For 8 films that contain indium, the ionisation energy, electron affinity and band gap were calculated with LDA in CP2K, and the results are collected in the table. The calculations start from structures that had already been relaxed with PBE.

```
crystal,crystal structure,film,ionisation energy (eV),electron affinity (eV),band gap (eV)
In5Sb3As2(100),I-4m2,9.2 Å,4.76,4.246,0.516
AlGaInN3(11-20),P3m1,9.9 Å,5.65,4.736,0.911
Al2Ga2InSb5(11-20),R3m,4.5 Å,5.15,4.013,1.138
In2SeS(100),Pmn2_1,8.2 Å,5.78,4.628,1.157
GaInTeSe(100),C2,4.2 Å,5.41,4.221,1.193
InAlSb2(11-20),P3m1,4.5 Å,5.38,3.907,1.476
ScZnInO4(11-20),R3m,6.9 Å,5.85,4.226,1.625
AlIn2AsP2(11-20),P3m1,4.2 Å,5.70,3.811,1.885
```

On the whole, the crystals whose electron affinity is larger are those whose band gap is smaller. One counterexample is ScZnInO4(11-20), whose electron affinity of 4.226 eV is larger than that of Al2Ga2InSb5(11-20) (4.013 eV), although its band gap, 1.625 eV, is larger than the 1.138 eV of Al2Ga2InSb5(11-20). With 4.246 eV and 4.226 eV, In5Sb3As2(100) and ScZnInO4(11-20) are nearly matched in electron affinity. In band gap, however, they differ clearly: 0.516 eV for In5Sb3As2(100) and 1.625 eV for ScZnInO4(11-20).